## Results for films with (001) faces, electron affinity, minimum direct gap and surface energy

Below are electron affinity, minimum direct gap and surface energy for 14 films with (001) faces. Every value comes from PBEsol calculations done in GPAW 26.7.0.

```
crystal,crystal structure,film,electron affinity (eV),minimum direct gap (eV),surface energy (J/m²)
Ca3In2As4(001),Pnnm,4.3 Å,3.498,0.949,0.77
HfO2(001),rutile,11.2 Å,1.965,3.562,2.11
SiO2(001),P4_12_12,5.2 Å,4.629,3.313,2.04
InI(001),Cmcm,9.4 Å,3.578,1.573,0.19
AlN(001),rock salt,6.1 Å,1.701,3.236,1.55
Ta3N5(001),Cmcm,5.1 Å,4.482,0.798,2.10
MgHf2O5(001),Cmcm,10.4 Å,1.784,3.855,1.85
KF(001),rock salt,10.6 Å,0.710,5.346,0.19
BiSeCl(001),Pnma,7.5 Å,4.197,1.837,0.10
AlHO2(001),Pa-3,7.1 Å,2.865,4.077,1.01
RuSe2(001),Pa-3,5.9 Å,4.410,0.477,1.15
ZrO2(001),rutile,6.5 Å,2.499,4.096,1.51
ZrS2(001),P2_1/c,9.3 Å,4.354,1.190,0.92
TaAlO4(001),P2/c,4.9 Å,4.129,2.707,1.46
```

Sorting by electron affinity roughly reverses the order by minimum direct gap, with a larger electron affinity usually meaning a smaller minimum direct gap. Compared with Ca3In2As4(001), SiO2(001) has a larger electron affinity, 4.629 eV against 3.498 eV, and nevertheless a larger minimum direct gap, 3.313 eV against 0.949 eV. Of all entries, SiO2(001) comes out with the largest electron affinity (4.629 eV) and KF(001) with the smallest electron affinity (0.710 eV).